**The distance to the site's neighbours and change in volume per atom of vanadium-doped crystals that contain oxygen**

The table lists the distance to the site's neighbours and change in volume per atom of 10 vanadium-doped crystals that contain oxygen, all calculated with PET-OMat-S in UPET 0.3.1.

\begin{tabular}{lrrrr}
\hline
crystal & crystal structure & defect & mean distance to neighbours (Å) & change in volume (\%) \\
\hline
ZnWO4 & P2/c & V-doped, cell of 24 atoms & 1.9491 & -1.848 \\
Ta2O5 & Cmmm & V-doped, cell of 28 atoms & 1.9425 & -1.436 \\
CaCdMo2O8 & I-4 & V-doped, cell of 24 atoms & 1.7595 & -1.257 \\
In2O3 & R-3c & V-doped, cell of 40 atoms & 2.1009 & -1.246 \\
LiNbO3 & R3c & V-doped, cell of 40 atoms & 1.9609 & -1.236 \\
HfSi2SnO8 & I-4m2 & V-doped, cell of 48 atoms & 2.1489 & -0.999 \\
MoO3 & ReO3 type & V-doped, cell of 32 atoms & 1.8998 & -0.958 \\
Li2HfMoO6 & R3 & V-doped, cell of 40 atoms & 1.9258 & -0.152 \\
TiO2 & Pbcn & V-doped, cell of 24 atoms & 1.9820 & -0.065 \\
LiMnCoO4 & Imma & V-doped, cell of 28 atoms & 1.9585 & 0.680 \\
\hline
\end{tabular}

The distance to the site's neighbours ranges from 1.7595 Å for V-doped CaCdMo2O8 to 2.1489 Å for V-doped HfSi2SnO8. Across the table, the distance to the site's neighbours and the change in volume per atom appear unrelated. With almost equal distance to the site's neighbours (1.9491 Å for V-doped ZnWO4, 1.9585 Å for V-doped LiMnCoO4), the two crystals still reach quite different values of change in volume per atom, -1.848 % and 0.680 %. Of the crystals in the table, 3 contain molybdenum. Their mean distance to the site's neighbours is 1.8617 Å, against 2.0061 Å for the remainder.